## Formation energy and mean nearest-neighbour distance of crystals that contain tin

This table holds calculated formation energy and mean nearest-neighbour distance for 15 crystals that contain tin. The calculations used rVV10 and were run in VASP 6.6.1. The atomic mass column is taken from the formula. It was not calculated.

```
crystal    structure  mean atomic mass (u)  formation energy (eV/atom)  mean nearest-neighbour distance (Å)
CoSn       NiAs type                  88.8                       0.025                                 2.62
SnBiSbSe4        R3m                 109.3                      -0.366                                 2.95
WSn3Te8        P-6m2                 130.1                       0.085                                 3.04
Si4GeSn3          P2                  67.6                       0.148                                 2.52
Sn3Te5Se          R3                 119.2                      -0.146                                 3.01
Ti4AlSnC2      P-6m2                  45.1                      -0.689                                 2.34
WSnSeS3         P3m1                  79.6                      -0.368                                 2.56
CdSnTeSe         R3m                 109.4                      -0.368                                 3.01
SiGe2Sn        P-4m2                  73.0                       0.078                                 2.53
SnTeSe         P-3m1                 108.4                      -0.117                                 2.93
PtSn3Se8       P-3m1                  98.6                      -0.312                                 2.74
VSnAs2Cl2       P2/m                  65.1                      -0.532                                 2.49
SnTeSe            P1                 108.4                      -0.193                                 2.90
GeSn3Pb4          P2                 157.2                       0.196                                 2.86
Ge3SnI8         R-3m                 112.6                      -0.746                                 3.09
```

Crystals with a higher mean atomic mass mostly have a larger mean nearest-neighbour distance as well. An exception: GeSn3Pb4 has a higher mean atomic mass than CdSnTeSe (157.2 u against 109.4 u), yet its mean nearest-neighbour distance of 2.86 Å is smaller than the 3.01 Å of CdSnTeSe. Ge3SnI8 has the largest mean nearest-neighbour distance in the table, at 3.09 Å. Ti4AlSnC2 has the smallest, at 2.34 Å.

The calculations say nothing about whether each crystal can be made. Some of them exist only on paper.